**Computed surface energy, work function and mean nearest-neighbour distance of selected films that contain ruthenium**

This table holds calculated surface energy, work function and mean nearest-neighbour distance for 10 films that contain ruthenium. The calculations used LDA as implemented in GPAW 26.7.0.

| crystal | crystal structure | film | surface energy (J/m²) | work function (eV) | mean nearest-neighbour distance (Å) |
|---|---|---|---|---|---|
| ScRuGe(10-10) | P-62m | 17.8 Å | 2.33 | 4.18 | 2.545 |
| Ga3Ru(100) | P4_2/mnm | 6.4 Å | 2.20 | 4.45 | 2.415 |
| Al2Ru(110) | antifluorite | 4.1 Å | 1.69 | 4.48 | 2.372 |
| Al2CoRu(001) | P2_1 | 4.7 Å | 2.21 | 4.52 | 2.372 |
| TiRu(110) | CsCl type | 6.4 Å | 2.98 | 4.87 | 2.570 |
| NbAlRu2(110) | P4/mmm | 6.5 Å | 2.65 | 4.91 | 2.567 |
| RuGe(001) | P2_13 | 7.2 Å | 2.04 | 4.93 | 2.442 |
| AlRu(110) | CsCl type | 4.2 Å | 2.74 | 4.99 | 2.548 |
| Ga2CoRu(110) | P4/mmm | 6.2 Å | 2.00 | 5.11 | 2.451 |
| RhRu2(001) | C2/c | 10.6 Å | 3.02 | 5.46 | 2.573 |

Where the mean nearest-neighbour distance is larger, the surface energy is usually higher too. Ga2CoRu(110) runs against this: its mean nearest-neighbour distance is larger than that of Al2CoRu(001) (2.451 Å against 2.372 Å), yet its surface energy is lower (2.00 J/m² against 2.21 J/m²).